We ran MACE-MPA-0 calculations in MACE for 10 crystals that contain bismuth. The table gives the resulting elastic constant C33 and density for each of them.

```json
[
  {"crystal": "Ni2SnBi", "structure": "P-6m2", "C33 (GPa)": 129.96, "density (g/cm³)": 9.844},
  {"crystal": "FeMoBiP", "structure": "P3m1", "C33 (GPa)": 168.77, "density (g/cm³)": 9.717},
  {"crystal": "InAgBi2", "structure": "P-6m2", "C33 (GPa)": 67.18, "density (g/cm³)": 9.015},
  {"crystal": "Zn4Bi3Sb", "structure": "P-6m2", "C33 (GPa)": 67.24, "density (g/cm³)": 8.492},
  {"crystal": "GaInBi2O6", "structure": "R3", "C33 (GPa)": 147.06, "density (g/cm³)": 8.139},
  {"crystal": "LaAlBi2O6", "structure": "R3", "C33 (GPa)": 113.72, "density (g/cm³)": 7.638},
  {"crystal": "Cd2BiTe6N", "structure": "P31m", "C33 (GPa)": 5.81, "density (g/cm³)": 6.823},
  {"crystal": "AlGa2Bi3", "structure": "I-4m2", "C33 (GPa)": 59.17, "density (g/cm³)": 6.708},
  {"crystal": "MgGeBiN", "structure": "P3m1", "C33 (GPa)": 49.31, "density (g/cm³)": 5.876},
  {"crystal": "Na2SnBiAsS6", "structure": "P3", "C33 (GPa)": 36.40, "density (g/cm³)": 3.925}
]
```

- Ni2SnBi has the highest density of all entries (9.844 g/cm³), while Na2SnBiAsS6 has the lowest (3.925 g/cm³).
- On the whole, a higher density tends to come with a higher elastic constant C33.
- An exception: InAgBi2 has a density of 9.015 g/cm³ and GaInBi2O6 one of 8.139 g/cm³, so the density of InAgBi2 is higher. Even so, the elastic constant C33 of InAgBi2 (67.18 GPa) is lower than that of GaInBi2O6 (147.06 GPa).

Whether all of these crystals can be made is not something these calculations answer. A few of them are known only on paper.